### Minimum direct gaps of crystals of space group R3m that contain phosphorus from calculation

Using VASP 6.6.1, we computed the minimum direct gaps of 11 crystals of space group R3m that contain phosphorus at the r2SCAN+rVV10 level. The results are listed in the table. The crystal structures used in these calculations had been relaxed beforehand with PBE. The mean atomic mass listed in the table is not a calculated quantity but follows directly from the chemical formula.

| crystal | minimum direct gap (eV) | mean atomic mass (u) |
|---|---|---|
| Al5As3P2 | 2.5 | 42.2 |
| AlGa3P4 | 2.0 | 45.0 |
| Al2In3P5 | 1.6 | 55.3 |
| Al2B3P5 | 1.6 | 24.1 |
| AlGa3InP5 | 1.5 | 50.6 |
| AlIn3AsP3 | 1.2 | 67.4 |
| Ga3B2P5 | 1.1 | 38.6 |
| Ga5As3P2 | 1.0 | 63.5 |
| AlIn3As2P2 | 0.8 | 72.9 |
| Ga3Sb2P5 | 0.6 | 60.8 |
| In5As3P2 | 0.2 | 86.1 |

- The mean atomic mass and the minimum direct gap are inversely correlated: where the mean atomic mass is higher, the minimum direct gap is usually smaller.
- This trend is not without exceptions. Al2In3P5 has a higher mean atomic mass than Ga3B2P5 (55.3 u against 38.6 u), yet its minimum direct gap is larger (1.6 eV against 1.1 eV).
- The minimum direct gap ranges from 0.2 eV for In5As3P2 to 2.5 eV for Al5As3P2.